A table of surface energy, mean nearest-neighbour distance and ionisation energy for films that contain oxygen

Every value in the table below is a calculated one: the unnamed code was used with PBEsol to obtain the surface energy, mean nearest-neighbour distance and ionisation energy of 8 films that contain oxygen.

| crystal | crystal structure | film | surface energy (J/m²) | mean nearest-neighbour distance (Å) | ionisation energy (eV) |
|---|---|---|---|---|---|
| GeO2(101) | rutile | 7.3 Å | 1.62 | 1.7855 | 7.320 |
| AlBiO3(11-20) | R3c | 10.7 Å | 1.34 | 1.9402 | 5.933 |
| SrBiIO2(100) | Cmcm | 8.8 Å | 0.92 | 2.4430 | 5.653 |
| CdO(10-10) | wurtzite | 12.6 Å | 0.80 | 2.1372 | 5.676 |
| GaCuO2(100) | Pna2_1 | 10.7 Å | 0.79 | 1.8574 | 5.036 |
| Mg3Cd2O5(010) | Immm | 4.4 Å | 0.78 | 2.1454 | 5.143 |
| Ba2FeBiO6(110) | Fm-3m | 5.8 Å | 0.59 | 1.9933 | 5.011 |
| CaFeSO(11-20) | P6_3mc | 9.3 Å | 0.58 | 2.0108 | 3.861 |

A higher surface energy and a higher ionisation energy tend to go together in these crystals, even if not every crystal fits the pattern. One exception is worth pointing out: SrBiIO2(100) has a higher surface energy than CdO(10-10) (0.92 J/m² against 0.80 J/m²), but its ionisation energy is lower, 5.653 eV compared with 5.676 eV. The ionisation energy ranges from 3.861 eV for CaFeSO(11-20) up to 7.320 eV for GeO2(101).